I ran PBE calculations in CP2K 2026.2 for 13 crystals of three elements and collected their Poisson's ratios in the table below. The mean atomic mass in the table is not a calculated result. It follows from the formula.

| crystal | Poisson's ratio | mean atomic mass (u) |
|---|---|---|
| RhRu3N (Pm-3m) | 0.29 | 84.03 |
| Cd4Te3S (P-43m) | 0.34 | 108.06 |
| Ca3BiN (Pm-3m) | 0.16 | 68.64 |
| ScInN2 (R-3m) | 0.26 | 46.95 |
| Sr2SeS (P4/mmm) | 0.22 | 71.57 |
| SnSiO4 (Cmmm) | 0.30 | 35.13 |
| AlCuRh (Pmmm) | 0.33 | 64.48 |
| Nb6SiPb (Pm-3) | 0.33 | 99.09 |
| FeSeS (P2_12_12) | 0.18 | 55.63 |
| Sc3SnB (Pm-3m) | 0.18 | 52.88 |
| AlIn2N3 (P-3m1) | 0.26 | 49.77 |
| AlCoCu (Pmmm) | 0.29 | 49.82 |
| TiCO4 (F-43m) | 0.38 | 20.65 |

Set side by side, the mean atomic masses and Poisson's ratios of these crystals show no clear pattern.